Each row is one of 10 films with (100) faces that contain silicon, with its surface energy and mean nearest-neighbour distance as calculated with PET-MAD-S 1.6 in UPET.

```
crystal        crystal structure    film  surface energy (J/m²)  mean nearest-neighbour distance (Å)
IrSi(100)                   Pnma   8.3 Å                  2.650                                2.357
PtIrSi2(100)              Pmn2_1   7.1 Å                  1.915                                2.338
SiO2(100)                 rutile  12.7 Å                  1.272                                1.738
Co2NiSi6(100)               Immm   5.6 Å                  1.795                                2.283
SnSiO4(100)               Pmn2_1   8.9 Å                  1.366                                1.802
PdIrSi2(100)              Pmn2_1   5.2 Å                  1.913                                2.352
TaWMoSi6(100)               Fmm2   4.6 Å                  2.158                                2.525
ZnSiN2(100)               Pna2_1  10.5 Å                  2.074                                1.759
LuOs2Si2(100)             I4/mmm   8.2 Å                  2.651                                2.484
NbW2Si6(100)                C2/m  16.0 Å                  2.091                                2.569
```

As a rough rule in this table, a larger mean nearest-neighbour distance goes along with a higher surface energy, with some exceptions. One exception is Co2NiSi6(100) against ZnSiN2(100): Co2NiSi6(100) has the larger mean nearest-neighbour distance (2.283 Å against 1.759 Å), yet its surface energy is lower, 1.795 J/m² against 2.074 J/m². Now SiO2(100) and ZnSiN2(100) are almost equal in mean nearest-neighbour distance, 1.738 Å and 1.759 Å, yet their surface energy differs clearly, 1.272 J/m² against 2.074 J/m². If we look down the surface energy column, LuOs2Si2(100) has the highest surface energy, 2.651 J/m², while SiO2(100) has the lowest surface energy, 1.272 J/m².